We calculated the transverse speed of sound, longitudinal speed of sound and Young's modulus of 10 crystals that contain silver with GFN1-xTB, using tblite, and the results are listed below.

| crystal | structure | transverse speed of sound (km/s) | longitudinal speed of sound (km/s) | Young's modulus (GPa) |
|---|---|---|---|---|
| Cu3AgBr4 | Pm-3m | 1.7 | 3.828 | 47.8 |
| Cu3AgCl4 | P-43m | 1.6 | 4.098 | 28.6 |
| Ag2ICl | R-3m | 1.4 | 3.398 | 34.4 |
| Cu3AgBr4 | P-43m | 1.4 | 3.481 | 25.5 |
| AgCl | rock salt | 1.3 | 3.703 | 25.6 |
| Ag4BrCl3 | Pm-3m | 1.2 | 3.503 | 24.4 |
| Ag2BrCl | P4/mmm | 1.2 | 3.409 | 25.0 |
| Ag4BrCl3 | P-43m | 1.1 | 3.248 | 15.5 |
| AgBr | zinc blende | 1.1 | 3.022 | 16.0 |
| Ag3AuCl4 | P-43m | 1.0 | 3.188 | 15.6 |

If you compare pairs of crystals, the one with the higher longitudinal speed of sound mostly also has the higher transverse speed of sound. The tendency does not hold for Ag4BrCl3 (Pm-3m) and Ag2ICl. The longitudinal speed of sound of Ag4BrCl3 (Pm-3m) is 3.503 km/s and that of Ag2ICl is 3.398 km/s, but the transverse speed of sound of Ag4BrCl3 (Pm-3m) (1.2 km/s) is lower than that of Ag2ICl (1.4 km/s).